Calculated values of band gaps across crystals of space group Cm

Using HSE06@PBE as implemented in GPAW, we computed the band gaps of 8 crystals of space group Cm. The table below summarizes these values. All structures had previously been relaxed with r2SCAN, a different method from the one used for the properties. The column for mean atomic mass is derived from each formula and does not depend on the calculations.

```
crystal	mean atomic mass (u)	band gap (eV)
Al2Ga3InSb6	92	0.7
Rb2Au2I5Cl	123	1.0
Cd6TeS5	80	1.2
MgGe2SnN4	43	1.6
Mg2ZnCd5O8	50	1.9
La4SeS3O4	66	2.1
Mg2ZnCd2Se2S3	59	2.4
LaY5Al2O12	41	6.1
```

- The band gap ranges from 0.7 eV for Al2Ga3InSb6 up to 6.1 eV for LaY5Al2O12.
- Crystals with a larger band gap tend to have a lower mean atomic mass.
- Compare La4SeS3O4 with MgGe2SnN4. The band gap is larger for La4SeS3O4 (2.1 eV against 1.6 eV), but the mean atomic mass of La4SeS3O4 is higher (66 u against 43 u).
- Of the entries, 3 crystals contain oxygen, and their mean band gap is 3.4 eV, whereas the remaining crystals average 1.4 eV.